All minimum direct gap and electron affinity values in the following table come from SCAN calculations in VASP 6.6.1. The table covers 6 sheets that contain chlorine. I took crystal structures that had already been relaxed with PBE.

\begin{tabular}{lrr}
\hline
crystal & minimum direct gap (eV) & electron affinity (eV) \\
\hline
MgZnCl4 & 5.212 & 3.2 \\
CdSiCl6 & 4.308 & 3.7 \\
BiCl3 & 3.621 & 4.6 \\
CdSnCl6 & 3.443 & 5.0 \\
MgHgCl4 & 2.923 & 5.1 \\
CdGeCl6 & 2.921 & 5.2 \\
\hline
\end{tabular}

The ranking by electron affinity is the exact reverse of the ranking by minimum direct gap for every crystal in the table. No crystal in the table has an electron affinity above that of CdGeCl6 (5.2 eV) or below that of MgZnCl4 (3.2 eV).